### Table of formation energy, density of states near the Fermi level and maximum zone-centre phonon frequency without LO shift for crystals that contain scandium

For 15 crystals that contain scandium, the formation energy, density of states near the Fermi level and maximum zone-centre phonon frequency without LO shift were computed with r2SCAN using the unnamed plane-wave code, and the results are collected in the following table.

| crystal | structure | formation energy (eV/atom) | DOS within 0.2 eV of the Fermi level (states/eV per atom) | max. phonon at Γ, no LO shift (cm⁻¹) |
|---|---|---|---|---|
| ScAl3C3 | P-6m2 | 0.1527 | 0.5 | 726.92 |
| ScTaC2 | R-3m | -0.8933 | 0.1 | 725.20 |
| ScVN2 | R-3m | -1.6764 | 0.5 | 660.39 |
| ScTiN2 | R-3m | -2.0787 | 0.3 | 636.80 |
| Sc3ZrN4 | Pm-3m | -2.1820 | 0.1 | 542.06 |
| ScIn3C3 | P-6m2 | 0.8519 | 0.6 | 530.34 |
| ScAl2 | cubic Laves | -0.5468 | 0.6 | 474.20 |
| ScC | rock salt | -0.3301 | 0.7 | 432.43 |
| LiSc2Rh | Heusler | -0.5723 | 0.6 | 400.11 |
| Sc2Si | P6_3/mmc | -0.6074 | 1.2 | 327.26 |
| ScS | rock salt | -2.1490 | 0.5 | 316.61 |
| Sc2Ge | P6_3/mmc | -0.6688 | 1.3 | 270.88 |
| ScIrSb | P-62m | -0.8380 | 0.5 | 258.46 |
| LaScGe | I4/mmm | -0.8181 | 1.2 | 239.71 |
| Sc2In | P6_3/mmc | -0.4843 | 1.3 | 232.95 |

Of the crystals listed, ScAl3C3 has the highest maximum zone-centre phonon frequency without LO shift, 726.92 cm⁻¹, and Sc2In has the lowest maximum zone-centre phonon frequency without LO shift, 232.95 cm⁻¹. When the crystals are compared in pairs, the one with the higher density of states near the Fermi level usually has the lower maximum zone-centre phonon frequency without LO shift.

Compare ScC and ScIrSb: the density of states near the Fermi level is higher for ScC (0.7 states/eV per atom against 0.5 states/eV per atom), whereas the maximum zone-centre phonon frequency without LO shift of ScC is higher (432.43 cm⁻¹ against 258.46 cm⁻¹). This does not follow the tendency. The mean maximum zone-centre phonon frequency without LO shift is 603.72 cm⁻¹ among the 4 crystals that contain carbon and 396.31 cm⁻¹ among those that do not.